### Calculated maximum zone-centre phonon frequency without LO shift and density for crystals that contain sulfur

Calculations with N12 in VASP were carried out for 9 crystals that contain sulfur, and the resulting maximum zone-centre phonon frequency without LO shift and density are collected in the table.

\begin{tabular}{lrrr}
\hline
crystal & structure & max. phonon at Γ, no LO shift (cm⁻¹) & density (g/cm³) \\
\hline
Ag2HgSnTe3S & Cc & 287.8 & 6.4 \\
MgHgS2 & R-3m & 380.7 & 5.1 \\
AgGaS2 & I-42d & 356.7 & 4.8 \\
Cu2ZnSnS4 & I-42m & 350.6 & 4.7 \\
BaS2 & Immm & 492.3 & 3.8 \\
SrS2 & Immm & 492.7 & 3.3 \\
AlAgSiS4 & I-4 & 531.9 & 3.2 \\
MgZnS2 & R-3m & 466.7 & 2.9 \\
CaS2 & Immm & 492.7 & 2.6 \\
\hline
\end{tabular}

Density and maximum zone-centre phonon frequency without LO shift run roughly against each other: the crystals with a higher density mostly have a lower maximum zone-centre phonon frequency without LO shift. An exception is found for MgHgS2 and Cu2ZnSnS4: MgHgS2 has the higher density of the two (5.1 g/cm³ against 4.7 g/cm³), yet its maximum zone-centre phonon frequency without LO shift is higher (380.7 cm⁻¹ against 350.6 cm⁻¹). The lowest maximum zone-centre phonon frequency without LO shift is obtained for Ag2HgSnTe3S (287.8 cm⁻¹) and the highest maximum zone-centre phonon frequency without LO shift for AlAgSiS4 (531.9 cm⁻¹).